The table below lists the density, formation energy and volume per atom of 9 crystals of space group P-62m, calculated with PBEsol in Quantum ESPRESSO. For clarity, the mean atomic mass is derived from the formula and is not a calculated result.

```
crystal   density (g/cm³)  mean atomic mass (u)  formation energy (eV/atom)  volume per atom (Å³)
Fe2P                 7.39                    48                       -0.55                10.689
TaMnSi              10.98                    88                       -0.61                13.306
VGaP                 6.21                    51                       -0.29                13.514
TiIrSi              10.42                    89                       -1.01                14.249
Pt2Si               16.17                   139                       -0.67                14.316
TaGaP               10.16                    94                       -0.26                15.349
NbGaP                6.97                    65                       -0.37                15.382
Pt6Si2Pb            16.72                   159                       -0.32                15.824
Sc6FeTe2             5.14                    65                       -0.68                20.838
```

The formation energy ranges from -1.01 eV/atom for TiIrSi to -0.26 eV/atom for TaGaP. Within this table, knowing the density of a crystal tells one little about its formation energy. A mean formation energy of -0.31 eV/atom is found for the 3 crystals that contain gallium, compared with -0.64 eV/atom for the remainder.